We calculate elastic constant C12, shear modulus and elastic constant C33 for 11 crystals that contain carbon with SevenNet-l3i5, running SevenNet 0.13.0, and list the results below. Unlike the other columns, the mean atomic mass is read off the formula rather than computed.

| crystal | mean atomic mass (u) | C12 (GPa) | shear modulus (GPa) | C33 (GPa) |
|---|---|---|---|---|
| Hf3Al2W3C4 (P3m1) | 99 | 137.66 | 44 | 221.12 |
| WMoC (R3m) | 97 | 180.34 | 77 | 380.57 |
| HfTa3C2N2 (P3m1) | 97 | 171.09 | 94 | 498.71 |
| Hf3C2N (I4/mmm) | 96 | 181.86 | 156 | 485.97 |
| Zr2HfCN2 (P3m1) | 67 | 168.85 | 129 | 382.71 |
| TiWCN (R3m) | 64 | 280.51 | 88 | 464.01 |
| NbVC (P3m1) | 52 | 145.52 | 69 | 353.01 |
| Ti3Nb3Al2C4 (P3m1) | 44 | 127.84 | 87 | 274.76 |
| MgInHC (P4/mmm) | 38 | 7.53 | 32 | 211.04 |
| Na4CaCS (P-6m2) | 25 | 41.75 | 6 | 55.07 |
| GeSnC14 (P-4m2) | 22 | 57.86 | 175 | 427.38 |

The shear modulus is highest for GeSnC14 (175 GPa) and lowest for Na4CaCS (6 GPa). We see a general tendency for a higher elastic constant C33 to go with a higher shear modulus. Compare HfTa3C2N2 with GeSnC14: the elastic constant C33 of HfTa3C2N2 is higher (498.71 GPa against 427.38 GPa), and still its shear modulus is lower, at 94 GPa against 175 GPa.